Calculations with revTPSS, carried out in VASP, provide the densities of states near the Fermi level of the 7 crystals of two elements listed in the table below. Prior to these calculations, the crystal structures were relaxed with PBEsol. The column for the mean atomic mass is derived from the formula of each crystal rather than from the calculations.

\begin{tabular}{lrrr}
\hline
crystal & structure & DOS within 0.2 eV of the Fermi level (states/eV per atom) & mean atomic mass (u) \\
\hline
ZrCd2 & I4/mmm & 0.6 & 105.35 \\
ScCu2 & I4/mmm & 0.4 & 57.35 \\
TiN & NiAs type & 0.4 & 30.94 \\
InSe & NiAs type & 0.3 & 96.90 \\
SrSi2 & I4\_1/amd & 0.3 & 47.93 \\
ZnAu & CsCl type & 0.2 & 131.18 \\
YAs & rock salt & 0.1 & 81.91 \\
\hline
\end{tabular}

For the crystals considered here, the density of states near the Fermi level and the mean atomic mass vary largely independently of each other. Among these crystals, the density of states near the Fermi level is highest for ZrCd2 (0.6 states/eV per atom) and lowest for YAs (0.1 states/eV per atom).